### Computed density and mean nearest-neighbour distance for crystals of three elements

Using GFN1-xTB as implemented in tblite, we computed the density and mean nearest-neighbour distance of 8 crystals of three elements. The table below summarizes these values. The column for mean atomic mass is derived from each formula and does not depend on the calculations.

```
crystal   structure  mean atomic mass (u)  density (g/cm³)  mean nearest-neighbour distance (Å)
Ga5BAs6          Cm                  67.4            5.114                                 2.32
Ge6SnC         P3m1                  70.8            5.390                                 2.32
B2AsN          Cmm2                  27.6            3.444                                 1.59
TaSi7C8         R3m                  29.6            4.236                                 1.94
Ti7C3N4        I4mm                  30.5            5.338                                 2.07
Be6Te5Se         Cm                  64.3            5.153                                 2.34
Si2GeC         Ama2                  35.2            3.532                                 2.02
AlIn2P3       P-3m1                  58.3            5.062                                 2.64
```

As a rule, though not without exceptions, a higher density goes along with a higher mean atomic mass in this set. The trend does not hold for Ti7C3N4 and Ga5BAs6. Although the density of Ti7C3N4, 5.338 g/cm³, is higher than that of Ga5BAs6, 5.114 g/cm³, its mean atomic mass is lower, at 30.5 u against 67.4 u. Although the atoms of Ga5BAs6 are heavier, it is the less dense of the two, because they take up more room, with a volume per atom of 21.89 Å³ against 9.49 Å³ for Ti7C3N4.